Calculated values of density of states near the Fermi level, maximum atomic spin moment and work function: films with (11-20) faces

Calculated density of states near the Fermi level, maximum atomic spin moment and work function are given below for 10 films with (11-20) faces. All values were obtained with PBEsol using GPAW.

| crystal | crystal structure | film | DOS within 0.2 eV of the Fermi level (states/eV per atom) | max. spin moment of an atom (μB) | work function (eV) |
|---|---|---|---|---|---|
| NiCu(11-20) | – | 7 Å, Cu at the surface | 1.0 | 0.6 | 4.54 |
| VC(11-20) | WC type | 5.6 Å | 0.6 | 0.0 | 3.75 |
| FeNiPt(11-20) | P3m1 | 4.0 Å | 1.1 | 2.9 | 4.83 |
| FeCo(11-20) | WC type | 7.3 Å | 1.0 | 2.9 | 4.20 |
| CoAg(11-20) | R-3m | 5.3 Å | 1.2 | 1.9 | 4.39 |
| FeMo2(11-20) | CdI2 type | 10.9 Å | 0.9 | 2.4 | 4.75 |
| CoNi(11-20) | R-3m | 3.7 Å | 1.5 | 1.9 | 4.63 |
| Ta2MnB6(11-20) | – | 9 Å, Mn at the surface | 0.3 | 2.5 | 5.39 |
| FePd(11-20) | R-3m | 6.7 Å | 1.0 | 3.0 | 4.51 |
| AlCo(11-20) | WC type | 6.8 Å | 0.9 | 1.0 | 4.27 |

Knowing the density of states near the Fermi level of a crystal in this set gives little indication of its maximum atomic spin moment. Crystals that contain nickel, of which there are 3, have a mean density of states near the Fermi level of 1.2 states/eV per atom. The rest average 0.8 states/eV per atom. CoNi(11-20) has the highest density of states near the Fermi level in the table, at 1.5 states/eV per atom, while Ta2MnB6(11-20) has the lowest, at 0.3 states/eV per atom.